Calculated density of states near the Fermi level, net spin moment per atom and degree of spin polarisation near the Fermi level of crystals that contain aluminium

For 9 crystals that contain aluminium, the density of states near the Fermi level, net spin moment per atom and degree of spin polarisation near the Fermi level were calculated with r2SCAN, using the unnamed code, and are collected in the table that follows. Before these calculations, the structures were relaxed with a different method, PBE.

```
crystal            DOS within 0.2 eV of the Fermi level (states/eV per atom)  net moment per atom (μB)  degree of spin polarisation (%)
Mn2AlSb (P2_1)                                                          0.57                      1.33                               24
Mn2AlAs (P2_1)                                                          0.51                      1.19                               17
CrAlCuSb (P2_1)                                                         0.47                      0.68                               16
YTiAl2O6 (P4/mmm)                                                       0.13                      0.10                              100
MnAl2Co (P4/mmm)                                                        0.34                      0.62                                8
Al2CoRh (P4/mmm)                                                        0.27                      0.09                               49
MnCrAlSb (P2_1)                                                         0.55                      1.26                               68
TiNbAl2Co4 (R-3m)                                                       0.36                      0.38                              100
Al2FeB6 (R-3m)                                                          0.19                      0.26                                6
```

A general tendency may be observed here: the larger the net spin moment per atom, the higher, as a rule, the density of states near the Fermi level. The tendency does not hold in every case. Compare YTiAl2O6 and Al2CoRh: the former has the larger net spin moment per atom (0.10 μB against 0.09 μB), but its density of states near the Fermi level is lower (0.13 states/eV per atom against 0.27 states/eV per atom). For the 3 crystals that contain antimony, the mean density of states near the Fermi level amounts to 0.53 states/eV per atom, compared with 0.30 states/eV per atom for the remainder of the table.